We calculate the minimum optical phonon frequency, shear modulus and elastic constant C33 of 19 crystals of space group P4/mmm with MACE-MPA-0, using MACE 0.3.16, and collect the values in the table below.

| crystal | min. optical phonon at Γ (cm⁻¹) | shear modulus (GPa) | C33 (GPa) |
|---|---|---|---|
| HfTiC2 | 196.6 | 190.97 | 536 |
| KVO2 | -455.4 | 70.97 | 352 |
| V3Zn8Ag | 83.2 | 55.23 | 150 |
| Ti2CoCu | 57.8 | 21.08 | 140 |
| Fe9Pd2Pt | 70.4 | 41.88 | 164 |
| Mn6Zn2BN | 108.1 | 77.16 | 263 |
| CaTa3Pb2O9 | -86.8 | 64.93 | 321 |
| Sc2PBr3 | 34.1 | 31.81 | 163 |
| KLaSn2O6 | 48.6 | 82.00 | 280 |
| HfTi2MoN4 | 85.1 | 102.25 | 403 |
| MnCuHg2 | 53.4 | 20.53 | 92 |
| CaZrSO2 | -231.4 | 41.07 | 63 |
| Ba2HfTiO6 | -286.1 | 99.15 | 290 |
| Co4Ni4CN | 63.5 | 81.07 | 362 |
| HfCrC2 | -226.7 | 153.77 | 498 |
| BaYAu2O5 | 34.5 | 26.15 | 73 |
| FeNiAu2 | 78.4 | 50.14 | 190 |
| CuPbS2 | -137.4 | 27.77 | 118 |
| SrCaTa2O6 | -117.1 | 61.19 | 365 |

Crystals with a higher elastic constant C33 mostly have a higher shear modulus as well. The tendency does not hold between SrCaTa2O6 and KLaSn2O6: the elastic constant C33 is 365 GPa for SrCaTa2O6 and 280 GPa for KLaSn2O6, but the shear modulus is 61.19 GPa for SrCaTa2O6 and 82.00 GPa for KLaSn2O6, so SrCaTa2O6 has the lower shear modulus. Among the 3 crystals that contain carbon, the mean shear modulus is 141.94 GPa, against 54.58 GPa for all other entries. The shear modulus ranges from 20.53 GPa for MnCuHg2 to 190.97 GPa for HfTiC2. Negative entries in the phonon table represent imaginary frequencies. Any such mode indicates that the structure, as given, is not stable.